# A survey of point defects in crystals that contain hafnium by calculated outward shift of the neighbours and maximum shift of a host atom

For 11 point defects in crystals that contain hafnium, the outward shift of the neighbours and maximum shift of a host atom listed here were calculated with PBE+D3(BJ), using VASP.

| crystal | crystal structure | defect | mean outward shift of neighbours (Å) | max. shift of a host atom (Å) |
|---|---|---|---|---|
| Hf2Te3Se | P3m1 | Te vacancy (site 3 of 3), cell of 23 atoms | 0.348 | 1.476 |
| Zr2HfSe4S2 | P3m1 | Zr vacancy (next to 3 S and 3 Se), cell of 35 atoms | 0.182 | 1.099 |
| ZrHfI2N2 | R3m | Zr vacancy, cell of 23 atoms | 0.170 | 0.181 |
| Hf4Te3Se3S2 | P3m1 | Hf vacancy (site 4 of 4), cell of 35 atoms | 0.069 | 0.858 |
| ZrHfS4 | P-3m1 | S vacancy (next to 3 Hf), cell of 23 atoms | 0.062 | 0.063 |
| HfSnS4 | P-3m1 | Sn-on-S antisite (next to 3 Sn), cell of 24 atoms | 0.053 | 0.137 |
| HfPtSe3S | Pm | S-on-Pt antisite, cell of 24 atoms | 0.016 | 0.120 |
| Hf2BrN2Cl | R3m | N vacancy (site 2 of 2), cell of 23 atoms | 0.011 | 0.089 |
| HfSnSe2S2 | Pm | Se-on-Sn antisite, cell of 24 atoms | -0.019 | 0.124 |
| ZrHfSe4 | P-3m1 | Hf vacancy, cell of 23 atoms | -0.038 | 0.063 |
| ZrHf3Se8 | P2/m | Hf vacancy (site 3 of 3), cell of 23 atoms | -0.054 | 0.106 |

In general, a larger outward shift of the neighbours goes together with a larger maximum shift of a host atom, though not in every case. An exception appears with the S vacancy in ZrHfS4 and the Se-on-Sn antisite in HfSnSe2S2. Although the S vacancy in ZrHfS4 has the larger outward shift of the neighbours (0.062 Å against -0.019 Å), its maximum shift of a host atom of 0.063 Å is smaller than the 0.124 Å of the Se-on-Sn antisite in HfSnSe2S2.